Here we look at 15 crystals of three elements. For each one, the table gives the volume per atom and electron mean free path at 300 K as calculated with r2SCAN using the unnamed plane-wave code.

```
crystal,structure,volume per atom (Å³),electron mean free path at 300 K (nm)
La3SnO,Pm-3m,25.918,2.7
Ti4C3O,Cmmm,10.019,7.8
ZrAlC2,R-3m,11.505,4.2
Sc3Sb2S,P-3m1,22.676,6.4
Zr3CN2,Immm,12.401,7.2
ZrTaC2,R-3m,11.985,6.1
Ti2CN,P4/nmm,9.800,8.3
ZrTaN,P4/nmm,14.458,6.3
ScTiN2,P4/nmm,10.373,3.3
Sc2AlSi2,Immm,17.494,8.3
Nb5C2N3,P-6m2,11.110,6.5
VMo2N3,R32,9.565,4.8
Zr2CN,Pnnm,12.575,4.4
Ta2Si3Ge,Amm2,14.902,13.6
Al3NiRu2,P-3m1,12.722,41.9
```

A first guess might be that electron mean free path at 300 K and volume per atom go together, but in this table they show no clear relation. Looking down the column, Al3NiRu2 has the longest electron mean free path at 300 K in the table (41.9 nm), while La3SnO has the shortest (2.7 nm). Splitting the table into two groups helps. Those that contain aluminium, 3 crystals in all, average 18.1 nm in electron mean free path at 300 K, compared with 6.5 nm for the rest.